**Table of computed volume per atom and minimum optical phonon frequency for crystals of three elements**

The table below lists the volume per atom and minimum optical phonon frequency of 20 crystals of three elements. All values were calculated with r2SCAN in the unnamed plane-wave code.

| crystal | structure | volume per atom (Å³) | min. optical phonon at Γ (cm⁻¹) |
|---|---|---|---|
| PdSnCl6 | R-3 | 24.06 | -30 |
| CdPbS2 | P4/mmm | 23.54 | 26 |
| Ga3SbAs2 | P3m1 | 24.78 | 48 |
| Zn2CdSe3 | Imm2 | 24.60 | 51 |
| Mg4Bi2O | I4/mmm | 20.29 | 66 |
| WMoO6 | Amm2 | 14.10 | 83 |
| Ga2SiS | I-42d | 21.52 | 85 |
| Ga3SbN2 | Cmc2_1 | 15.63 | 86 |
| HfTiGe2 | P4/mmm | 18.73 | 92 |
| Y2InN3 | P-3m1 | 13.94 | 96 |
| AlInO3 | P6_3/mmc | 10.87 | 96 |
| Ga3AlN4 | R3m | 11.14 | 108 |
| KNaSe | half-Heusler | 32.35 | 122 |
| GaPO4 | I-4 | 14.87 | 139 |
| Sc4In3N7 | C2/m | 11.92 | 139 |
| AlCo2Mo | P4/mmm | 11.94 | 174 |
| TaIrGe | half-Heusler | 17.85 | 180 |
| Si6GeC5 | P31m | 11.76 | 192 |
| AlGaO3 | R3c | 9.04 | 196 |
| LiHO | R3m | 7.60 | 366 |

The largest volume per atom in the table belongs to KNaSe, with 32.35 Å³. The smallest volume per atom is that of LiHO, with 7.60 Å³. The volume per atom and the minimum optical phonon frequency vary largely in opposite directions: a larger volume per atom usually coincides with a lower minimum optical phonon frequency.

KNaSe and WMoO6 do not follow the tendency. The volume per atom is 32.35 Å³ for KNaSe and 14.10 Å³ for WMoO6, so larger for KNaSe, while the minimum optical phonon frequency of KNaSe (122 cm⁻¹) is higher than that of WMoO6 (83 cm⁻¹). In the comparison of TaIrGe with AlInO3, the expected relation is again not observed: TaIrGe shows the larger volume per atom (17.85 Å³ versus 10.87 Å³), and yet its minimum optical phonon frequency of 180 cm⁻¹ is higher than the value of 96 cm⁻¹ for AlInO3. A comparison of averages gives a mean volume per atom of 10.75 Å³ for the 4 crystals that contain aluminium, against 18.60 Å³ for all other entries. Any negative number among the tabulated phonon frequencies corresponds to an imaginary mode. A structure with such a mode is not stable in the form shown.